**A survey of crystals that contain tin: computed density, formation energy and mean nearest-neighbour distance**

Calculations with SIESTA at the LDA level supply the density, formation energy and mean nearest-neighbour distance of the 9 crystals that contain tin assembled in the table.

| crystal | structure | density (g/cm³) | formation energy (eV/atom) | mean nearest-neighbour distance (Å) |
|---|---|---|---|---|
| Mo3SnS8 | P-6m2 | 5.13 | -0.872 | 2.44 |
| NbWSn2S8 | P3m1 | 5.56 | -0.674 | 2.51 |
| CoNi2Cu3Sn2 | Pm | 9.93 | -0.004 | 2.53 |
| VMoSn2Se8 | P2/m | 6.31 | -0.417 | 2.54 |
| HfSnSe2S2 | P2/m | 6.29 | -0.976 | 2.58 |
| LiPd2Sn | Heusler | 9.38 | -0.654 | 2.69 |
| NiAuSn6Bi2 | P2 | 9.51 | -0.060 | 2.73 |
| CuAgAuSn | F-43m | 12.26 | 0.055 | 2.78 |
| Ga2Sn2Te5 | P-3m1 | 6.71 | -0.212 | 2.91 |

- On the whole, the formation energy and the density rise together: where the formation energy is higher, the density is usually higher too.
- One departure from the trend concerns Mo3SnS8 and HfSnSe2S2. Although the formation energy of Mo3SnS8 is higher, at -0.872 eV/atom compared with -0.976 eV/atom, its density is lower, 5.13 g/cm³ against 6.29 g/cm³.
- HfSnSe2S2 has the lowest formation energy in the table, -0.976 eV/atom, whereas that of CuAgAuSn, 0.055 eV/atom, is the highest.